### Computed minimum optical phonon frequency, formation energy, maximum zone-centre phonon frequency without LO shift and mean nearest-neighbour distance across crystals of two elements

Collected here are the minimum optical phonon frequency, formation energy, maximum zone-centre phonon frequency without LO shift and mean nearest-neighbour distance of 10 crystals of two elements, as obtained from PBEsol calculations in VASP.

| crystal | min. optical phonon at Γ (cm⁻¹) | formation energy (eV/atom) | max. phonon at Γ, no LO shift (cm⁻¹) | mean nearest-neighbour distance (Å) |
|---|---|---|---|---|
| HfO2 (Pbcn) | 103 | -3.65 | 784.8 | 2.03 |
| CuP2 (P2_1/c) | 92 | -0.16 | 487.3 | 2.21 |
| PtSi (P2_13) | 54 | -0.54 | 308.3 | 2.45 |
| CdS (P3m1) | 22 | -0.62 | 296.8 | 2.53 |
| Al3Pt5 (Cmmm) | 45 | -0.92 | 372.0 | 2.60 |
| CuRh (WC type) | 113 | 0.11 | 265.1 | 2.61 |
| PdPt2 (P-3m1) | 72 | -0.03 | 200.0 | 2.75 |
| SrRh2 (cubic Laves) | 82 | -0.20 | 226.1 | 2.85 |
| Zr3Tl (Pm-3n) | 77 | -0.19 | 245.3 | 2.87 |
| Cd7Pb (P4/mmm) | 30 | 0.04 | 117.8 | 3.09 |

The mean nearest-neighbour distance spans from 2.03 Å for HfO2 up to 3.09 Å for Cd7Pb. In most cases, a crystal with a larger mean nearest-neighbour distance has a lower maximum zone-centre phonon frequency without LO shift. An exception to the tendency is found in Zr3Tl and PdPt2, where the mean nearest-neighbour distance is larger for Zr3Tl (2.87 Å versus 2.75 Å) while the maximum zone-centre phonon frequency without LO shift of Zr3Tl is higher (245.3 cm⁻¹ versus 200.0 cm⁻¹).